The table lists the change in volume per atom, maximum gap near the Fermi level and distance to the site's neighbours of 18 hafnium-doped crystals, which we calculate with PBEsol in VASP.

```json
[
  {"crystal": "SiO2", "crystal structure": "P4_2/mnm", "defect": "Hf-doped, cell of 24 atoms", "change in volume (%)": 7.6, "max. gap near the Fermi level (eV)": 3.878, "mean distance to neighbours (Å)": 2.00},
  {"crystal": "TiWO5", "crystal structure": "Pmc2_1", "defect": "Hf-doped, cell of 28 atoms", "change in volume (%)": 3.1, "max. gap near the Fermi level (eV)": 2.370, "mean distance to neighbours (Å)": 2.01},
  {"crystal": "GeO2", "crystal structure": "P4_2/mnm", "defect": "Hf-doped, cell of 24 atoms", "change in volume (%)": 4.3, "max. gap near the Fermi level (eV)": 1.688, "mean distance to neighbours (Å)": 2.03},
  {"crystal": "ScTaO4", "crystal structure": "Cmmm", "defect": "Hf-doped, −3% biaxial strain in the (100) plane, cell of 24 atoms", "change in volume (%)": 0.8, "max. gap near the Fermi level (eV)": 2.823, "mean distance to neighbours (Å)": 2.04},
  {"crystal": "Sr3Ti2O7", "crystal structure": "I4/mmm", "defect": "Hf-doped, cell of 24 atoms", "change in volume (%)": 3.0, "max. gap near the Fermi level (eV)": 1.972, "mean distance to neighbours (Å)": 2.05},
  {"crystal": "BaSrTi2O6", "crystal structure": "Pmm2", "defect": "Hf-doped, cell of 40 atoms", "change in volume (%)": 2.0, "max. gap near the Fermi level (eV)": 2.137, "mean distance to neighbours (Å)": 2.05},
  {"crystal": "ZrO2", "crystal structure": "P4_2/nmc", "defect": "Hf-doped, cell of 24 atoms", "change in volume (%)": -0.3, "max. gap near the Fermi level (eV)": 4.024, "mean distance to neighbours (Å)": 2.06},
  {"crystal": "MgTa2O6", "crystal structure": "P4_2/mnm", "defect": "Hf-doped, cell of 36 atoms", "change in volume (%)": 1.0, "max. gap near the Fermi level (eV)": 3.076, "mean distance to neighbours (Å)": 2.06},
  {"crystal": "LiNbO3", "crystal structure": "R3c", "defect": "Hf-doped, cell of 40 atoms", "change in volume (%)": 1.0, "max. gap near the Fermi level (eV)": 3.419, "mean distance to neighbours (Å)": 2.06},
  {"crystal": "Li2NbAsO6", "crystal structure": "R3", "defect": "Hf-doped, cell of 40 atoms", "change in volume (%)": 0.7, "max. gap near the Fermi level (eV)": 2.882, "mean distance to neighbours (Å)": 2.07},
  {"crystal": "BaSrZrTiO6", "crystal structure": "I-4", "defect": "Hf-doped, cell of 40 atoms", "change in volume (%)": -0.3, "max. gap near the Fermi level (eV)": 2.481, "mean distance to neighbours (Å)": 2.07},
  {"crystal": "Y2Ge2O7", "crystal structure": "C2/m", "defect": "Hf-doped, cell of 33 atoms", "change in volume (%)": -2.1, "max. gap near the Fermi level (eV)": 3.700, "mean distance to neighbours (Å)": 2.08},
  {"crystal": "BaZrO3", "crystal structure": "cubic perovskite", "defect": "Hf-doped, cell of 40 atoms", "change in volume (%)": -0.3, "max. gap near the Fermi level (eV)": 3.137, "mean distance to neighbours (Å)": 2.08},
  {"crystal": "LiPb2BiO6", "crystal structure": "R3", "defect": "Hf-doped, cell of 30 atoms", "change in volume (%)": -1.5, "max. gap near the Fermi level (eV)": 1.006, "mean distance to neighbours (Å)": 2.09},
  {"crystal": "TiO2", "crystal structure": "P2_1/c", "defect": "Hf-doped, cell of 24 atoms", "change in volume (%)": 2.6, "max. gap near the Fermi level (eV)": 2.336, "mean distance to neighbours (Å)": 2.09},
  {"crystal": "Y2ScInN4", "crystal structure": "P2/m", "defect": "Hf-doped, cell of 32 atoms", "change in volume (%)": -1.5, "max. gap near the Fermi level (eV)": 0.647, "mean distance to neighbours (Å)": 2.26},
  {"crystal": "AlGa2In2P5", "crystal structure": "R3m", "defect": "Hf-doped, cell of 30 atoms", "change in volume (%)": 0.1, "max. gap near the Fermi level (eV)": 0.829, "mean distance to neighbours (Å)": 2.47},
  {"crystal": "InP", "crystal structure": "zinc blende", "defect": "Hf-doped, cell of 32 atoms", "change in volume (%)": -0.1, "max. gap near the Fermi level (eV)": 0.861, "mean distance to neighbours (Å)": 2.50}
]
```

Hf-doped InP gives the largest distance to the site's neighbours, 2.50 Å. At the other end, Hf-doped SiO2 gives 2.00 Å. The table shows a tendency for the change in volume per atom to decrease as the distance to the site's neighbours increases. A comparison of Hf-doped TiO2 and Hf-doped ZrO2 runs against this tendency. Hf-doped TiO2 has the larger distance to the site's neighbours of the two (2.09 Å against 2.06 Å), while its change in volume per atom (2.6 %) is larger than that of Hf-doped ZrO2 (−0.3 %). The distance to the site's neighbours barely separates Hf-doped Y2Ge2O7 (2.08 Å) from Hf-doped TiO2 (2.09 Å), while the change in volume per atom does: −2.1 % against 2.6 %.